Elemental crystals compared by Fermi velocity and density of states near the Fermi level

Below are 14 elemental crystals with their Fermi velocity and density of states near the Fermi level, all calculated with TPSS using Quantum ESPRESSO 7.5. The geometries come from an earlier relaxation with another method, PBEsol.

| crystal | mean Fermi velocity (×10⁵ m/s) | DOS within 0.2 eV of the Fermi level (states/eV per atom) |
|---|---|---|
| Ti (P6/mmm) | 2.3 | 0.89 |
| Ti (hcp) | 2.9 | 0.99 |
| Ni (fcc) | 3.0 | 1.56 |
| Ti (bcc) | 3.1 | 2.15 |
| Fe (hcp) | 3.7 | 1.17 |
| Pt (hcp) | 4.0 | 1.75 |
| Fe (bcc) | 4.2 | 0.88 |
| Ir (hcp) | 5.5 | 1.16 |
| Ru (hcp) | 7.0 | 0.77 |
| K (hcp) | 7.9 | 0.74 |
| Ir (fcc) | 8.0 | 0.90 |
| K (bcc) | 8.3 | 0.74 |
| Hg (I4/mmm) | 11.7 | 0.24 |
| Cd (I4/mmm) | 14.7 | 0.30 |

As a tendency, the Fermi velocity is lower where the density of states near the Fermi level is higher. The tendency does not hold for Pt against Ti (P6/mmm). With a density of states near the Fermi level of 1.75 states/eV per atom against 0.89 states/eV per atom, Pt still has a Fermi velocity of 4.0 ×10⁵ m/s, which is higher than the 2.3 ×10⁵ m/s of Ti (P6/mmm).

Cd has the highest Fermi velocity in the table, 14.7 ×10⁵ m/s. Ti (P6/mmm) has the lowest Fermi velocity, 2.3 ×10⁵ m/s. Compare Ti (P6/mmm) (density of states near the Fermi level 0.89 states/eV per atom, Fermi velocity 2.3 ×10⁵ m/s) with Ir (fcc) (density of states near the Fermi level 0.90 states/eV per atom, Fermi velocity 8.0 ×10⁵ m/s): close in density of states near the Fermi level, clearly apart in Fermi velocity.